This table gives calculated values of the bulk modulus, Young's modulus and transverse speed of sound for 13 crystals that contain niobium. The calculations used MACE-MPA-0 as implemented in MACE 0.3.16.

```
crystal             bulk modulus (GPa)  Young's modulus (GPa)  transverse speed of sound (km/s)
TaNbW (Amm2)                     239.0                  171.3                             2.071
Nb2CoCu (P4/mmm)                 159.8                  130.0                             2.345
Nb2W3 (Fmmm)                     293.9                  279.4                             2.676
Nb3W5 (Im-3m)                    302.5                  292.5                             2.714
NbGaPb2O6 (P4/mmm)               160.3                  191.1                             2.947
Nb3Ir4WSi4 (Pm)                  271.1                  299.7                             3.002
TaNbAs4 (P2/c)                   146.0                  205.6                             3.049
Nb2Co5Ir (Amm2)                  255.4                  274.4                             3.079
Ta2Nb4C3 (C2/m)                  251.8                  262.1                             3.119
Ta2NbN3 (R32)                    407.2                  452.7                             3.696
NbSiC2 (R3m)                     157.5                  177.9                             3.788
TiNbO4 (P2_1/c)                  191.1                  192.4                             3.838
TaNb2C3 (Immm)                   351.4                  490.2                             4.438
```

- The highest bulk modulus in the table belongs to Ta2NbN3 (407.2 GPa), the lowest to TaNbAs4 (146.0 GPa).
- Crystals with a higher Young's modulus tend to have a higher bulk modulus as well.
- One counterexample is TaNbAs4, whose Young's modulus of 205.6 GPa is higher than that of TaNbW (171.3 GPa), although its bulk modulus, 146.0 GPa, is lower than the 239.0 GPa of TaNbW.